The table below lists the band gaps of 6 crystals that contain silver, as calculated with r2SCAN in GPAW. Relaxation of the crystal structures was carried out in advance with PBE. Of the quantities listed, only the mean atomic mass is independent of the calculations, since it is fixed by the formula.

```
crystal             mean atomic mass (u)  band gap (eV)
TaCuAgPt (Pmmm)                    136.9          0.000
AgSn3 (P-6m2)                      116.0          0.000
Ba2InAgO4 (P4/mmm)                  70.2          1.613
AlAg (P4/mmm)                       67.4          0.000
Sr2InAgO4 (P4/mmm)                  57.7          1.534
Ca2InAgO4 (P4/mmm)                  45.9          1.672
```

A higher mean atomic mass is, for the most part, accompanied by a smaller band gap. One departure concerns Ba2InAgO4 and AlAg. With a mean atomic mass of 70.2 u, Ba2InAgO4 exceeds AlAg (67.4 u), while its band gap, at 1.613 eV, is larger than that of AlAg, at 0.000 eV. The series Ca2InAgO4 1.672 eV, Sr2InAgO4 1.534 eV, Ba2InAgO4 1.613 eV, in which one element descends its group, shows a band gap that changes direction along the way. The 3 crystals that contain indium have a mean band gap of 1.606 eV, compared with 0.000 eV for the remainder.